The data set covers 10 point defects in crystals that contain carbon. For each crystal it gives distance to the site's neighbours and change in volume per atom, calculated with PBEsol using GPAW 26.7.0.

| crystal | crystal structure | defect | mean distance to neighbours (Å) | change in volume (%) |
|---|---|---|---|---|
| Si2Ge3C | P3m1 | Sb-doped, cell of 24 atoms | 2.562 | 3.014 |
| ZrTa2C3 | P-3m1 | W-doped, cell of 24 atoms | 2.211 | -0.668 |
| Ga2CS | Cm | Cd-doped, +3.6% biaxial strain in the (10-10) plane, cell of 32 atoms | 2.250 | 0.421 |
| SnC | P6_3mc | Bi-doped, cell of 32 atoms | 2.305 | 1.716 |
| Si7C | Amm2 | As-doped, cell of 32 atoms | 2.492 | 3.861 |
| Al4C3 | R-3m | Hg-doped, cell of 28 atoms | 2.245 | 3.316 |
| Zr3NbC4 | R-3m | Hf-doped, cell of 32 atoms | 2.308 | -0.176 |
| Si5SnC6 | Cm | 16.7% B | 2.046 | 3.023 |
| HfSiC2 | R3m | Al-doped, cell of 28 atoms | 2.107 | 1.016 |
| NbMoCN | P3m1 | 11.1% Sb | 2.341 | 2.381 |

The distance to the site's neighbours ranges from 2.046 Å for Si5SnC6 with 16.7% B to 2.562 Å for Sb-doped Si2Ge3C. The distances to the site's neighbours and the changes in volume per atom in this table are not clearly related. Compare Bi-doped SnC with Hf-doped Zr3NbC4. Their distances to the site's neighbours nearly match, at 2.305 Å and 2.308 Å. Their changes in volume per atom do not, at 1.716 % and -0.176 %.